Calculated shear modulus and longitudinal speed of sound of crystals of space group Fd-3m

Below, 7 crystals of space group Fd-3m are listed together with their shear modulus and longitudinal speed of sound. All values were obtained from calculations with MACE-MPA-0 in MACE.

```
crystal   shear modulus (GPa)  longitudinal speed of sound (km/s)
Al3Te4                     21                                3.99
CsAlS2                     10                                4.33
Cd2Bi2O7                   53                                4.70
In3O4                      33                                4.88
Cd2Sb2O7                   80                                6.10
Lu2Sn2O7                  107                                6.43
Cd2As2O7                   88                                6.73
```

With 6.73 km/s, the longitudinal speed of sound of Cd2As2O7 is the highest in the table. That of Al3Te4, 3.99 km/s, is the lowest. Crystals with a higher shear modulus tend to have a higher longitudinal speed of sound as well. The tendency is not followed by Al3Te4 and CsAlS2. Although the shear modulus of Al3Te4 is higher (21 GPa against 10 GPa), its longitudinal speed of sound is lower than that of CsAlS2 (3.99 km/s against 4.33 km/s). The longitudinal speed of sound decreases at every step of the series Cd2As2O7 6.73 km/s, Cd2Sb2O7 6.10 km/s, Cd2Bi2O7 4.70 km/s, in which a single element moves down its group. The 3 crystals that contain cadmium have a mean longitudinal speed of sound of 5.84 km/s, against 4.91 km/s for the remaining ones.